Table of maximum gap near the Fermi level, change in volume per atom and distance to the site's neighbours for point defects in crystals that contain selenium

For 11 point defects in crystals that contain selenium, the table gives the maximum gap near the Fermi level, change in volume per atom and distance to the site's neighbours. The values come from calculations with PBEsol, carried out in VASP.

\begin{tabular}{lrrrrr}
\hline
crystal & crystal structure & defect & max. gap near the Fermi level (eV) & change in volume (\%) & mean distance to neighbours (Å) \\
\hline
MgSe & zinc blende & In-doped, cell of 54 atoms & 2.045 & 1.032 & 2.73 \\
Na2Li2TeSe & R3m & 12.5\% Zn & 1.474 & -1.094 & 3.12 \\
Zn3SeS2 & R3m & 8.33\% Cl & 1.383 & 2.134 & 2.54 \\
Zn2SeS & P3m1 & 16.7\% As, +3\% biaxial strain in the (0001) plane & 1.011 & 0.311 & 2.41 \\
ZnSe & P6\_3mc & In-doped, cell of 36 atoms & 0.968 & 2.484 & 2.68 \\
Zn5CdSe3S3 & P3m1 & P-doped, cell of 36 atoms & 0.904 & -0.067 & 2.30 \\
Mg2Cd2Te3Se & Cm & 12.5\% In & 0.784 & 1.016 & 2.88 \\
Cd3SeS2 & P3m1 & 16.7\% Cl & 0.640 & 0.958 & 2.75 \\
ZnCd2Te2Se & P3m1 & As-doped, cell of 24 atoms & 0.508 & -0.570 & 2.57 \\
Ge2SnTe2Se & P3m1 & I-doped, cell of 24 atoms & 0.228 & 0.866 & 3.04 \\
Zn4SeS3 & P3m1 & 16.7\% As & 0.217 & 1.412 & 2.45 \\
\hline
\end{tabular}

Of all crystals in the table, In-doped ZnSe has the largest change in volume per atom, at 2.484 %. The smallest change in volume per atom belongs to Na2Li2TeSe with 12.5% Zn, at -1.094 %. No clear trend links the distance to the site's neighbours to the change in volume per atom here. Averaged over the 4 crystals that contain tellurium, the change in volume per atom is 0.054 %. For the remaining crystals the mean is 1.181 %.